## Results for crystals of space group Cm: density, mean nearest-neighbour distance and minimum direct gap

I ran AM05 calculations in SIESTA for 9 crystals of space group Cm, and the table gives their density, mean nearest-neighbour distance and minimum direct gap.

```json
[
  {"crystal": "Sr4IBr7", "density (g/cm³)": 3.63, "mean nearest-neighbour distance (Å)": 3.07, "minimum direct gap (eV)": 4.35},
  {"crystal": "Ca4IBr7", "density (g/cm³)": 3.43, "mean nearest-neighbour distance (Å)": 2.91, "minimum direct gap (eV)": 3.97},
  {"crystal": "Mg4IBr7", "density (g/cm³)": 3.86, "mean nearest-neighbour distance (Å)": 2.68, "minimum direct gap (eV)": 2.84},
  {"crystal": "Al2GaAsP2", "density (g/cm³)": 3.35, "mean nearest-neighbour distance (Å)": 2.39, "minimum direct gap (eV)": 1.38},
  {"crystal": "SiGe", "density (g/cm³)": 3.85, "mean nearest-neighbour distance (Å)": 2.39, "minimum direct gap (eV)": 0.77},
  {"crystal": "Al3GaP4", "density (g/cm³)": 2.76, "mean nearest-neighbour distance (Å)": 2.38, "minimum direct gap (eV)": 1.85},
  {"crystal": "Zn2Be2Te3S", "density (g/cm³)": 5.08, "mean nearest-neighbour distance (Å)": 2.34, "minimum direct gap (eV)": 1.46},
  {"crystal": "MgCd4O5", "density (g/cm³)": 5.92, "mean nearest-neighbour distance (Å)": 2.12, "minimum direct gap (eV)": 0.21},
  {"crystal": "Hf2SiGe3N8", "density (g/cm³)": 7.69, "mean nearest-neighbour distance (Å)": 1.95, "minimum direct gap (eV)": 1.05}
]
```

The minimum direct gap and the mean nearest-neighbour distance tend to move together in this set: crystals with a larger minimum direct gap usually have a larger mean nearest-neighbour distance. Zn2Be2Te3S does not follow this: its minimum direct gap is larger than that of SiGe (1.46 eV against 0.77 eV), yet its mean nearest-neighbour distance is smaller (2.34 Å against 2.39 Å). Along Mg4IBr7 2.68 Å, Ca4IBr7 2.91 Å, Sr4IBr7 3.07 Å, where one element moves down its group, the mean nearest-neighbour distance rises step by step. Of the crystals in the table, Sr4IBr7 has the largest mean nearest-neighbour distance, at 3.07 Å, and Hf2SiGe3N8 has the smallest mean nearest-neighbour distance, at 1.95 Å.